# Band gap and formation energy of crystals that contain antimony

Using AM05 in SIESTA, we calculated the band gap and formation energy of 9 crystals that contain antimony, and the results are listed below. The mean atomic mass is not a calculated result. It follows directly from the formula.

| crystal | band gap (eV) | mean atomic mass (u) | formation energy (eV/atom) |
|---|---|---|---|
| GaSb2AsP2 (Cm) | 0.151 | 75.0 | 0.096 |
| AlSb (P4_2/mnm) | 0.836 | 74.4 | −0.034 |
| GaIn5Sb6 (Cm) | 0.000 | 114.5 | −0.099 |
| In3Sb2As (I-4m2) | 0.000 | 110.5 | −0.125 |
| TaNb2SbC2S2 (Pmn2_1) | 0.000 | 72.1 | −0.148 |
| AlGa3Sb3P (Cm) | 0.000 | 79.1 | −0.172 |
| Ga6In2SbAsP6 (Cm) | 0.184 | 64.4 | −0.272 |
| Al3SbP2 (P3m1) | 0.290 | 44.1 | −0.314 |
| Na3SbS4 (I-43m) | 1.692 | 39.9 | −0.770 |

A similar mean atomic mass does not guarantee a similar band gap. For GaSb2AsP2 the values are 75.0 u and 0.151 eV, for AlSb they are 74.4 u and 0.836 eV. There is a general tendency for the band gap to be smaller in crystals whose mean atomic mass is higher. Exceptions exist. For GaSb2AsP2, the mean atomic mass is 75.0 u and the band gap 0.151 eV, for TaNb2SbC2S2 they are 72.1 u and 0.000 eV, so the mean atomic mass of GaSb2AsP2 is higher while its band gap is larger.